For 9 crystals that contain zinc, the minimum direct gaps given here were computed with PBE, using FLEUR. All structures were first relaxed with PBEsol, and the properties were then calculated on those geometries. Unlike the other columns, the mean atomic mass comes from the formula alone and not from the calculations.

| crystal | structure | mean atomic mass (u) | minimum direct gap (eV) |
|---|---|---|---|
| Mg2ZnO3 | Immm | 27.00 | 3.614 |
| Zn2Al2O5 | P6_3/mmc | 29.41 | 2.163 |
| Sc4ZnCdO8 | F-43m | 34.69 | 3.108 |
| Zn3CdS4 | P-43m | 54.60 | 1.860 |
| ZnBeSe2 | R3m | 58.08 | 2.363 |
| Zn2SeS | Cm | 60.45 | 1.718 |
| Zn6TeSeS4 | P3m1 | 60.59 | 0.288 |
| NaZnCuTe2 | P-4m2 | 81.42 | 0.505 |
| MgZnTe2 | P3m1 | 86.22 | 1.356 |

There is a broad tendency for the minimum direct gap to move opposite to the mean atomic mass, so that a higher mean atomic mass mostly comes with a smaller minimum direct gap. Among the crystals that break the pattern are MgZnTe2 and Zn6TeSeS4, where a higher mean atomic mass for MgZnTe2 (86.22 u against 60.59 u) goes with a larger minimum direct gap (1.356 eV against 0.288 eV).